For 8 crystals of space group P4/mmm, density and volume per atom were computed at the LDA level with VASP, as listed below. The mean atomic mass is not a calculated result. It follows from the formula.

```
crystal     density (g/cm³)  volume per atom (Å³)  mean atomic mass (u)
MnNi                   8.34                 11.31                  56.8
Ru2SnPbO6              8.85                 11.70                  62.4
SrGaSO2                5.04                 14.60                  44.3
SrNbSeO2               5.79                 16.72                  58.3
Mg2SnPBr3              4.28                 24.30                  62.6
Mg2PbAsBr3             5.17                 26.20                  81.5
LaSc                   5.57                 27.43                  91.9
Pb2TeS                 8.21                 29.02                 143.5
```

The volume per atom ranges from 11.31 Å³ for MnNi to 29.02 Å³ for Pb2TeS. Where the volume per atom is larger, the mean atomic mass is usually higher too. Counterexample: SrGaSO2, volume per atom 14.60 Å³, mean atomic mass 44.3 u, against MnNi, volume per atom 11.31 Å³, mean atomic mass 56.8 u. The volume per atom is larger for SrGaSO2, the mean atomic mass lower. The 3 crystals that contain oxygen have a mean volume per atom of 14.34 Å³, the others one of 23.65 Å³.

Not all of these crystals need be possible to make. Calculations like these cannot tell, and some of the crystals exist only on paper.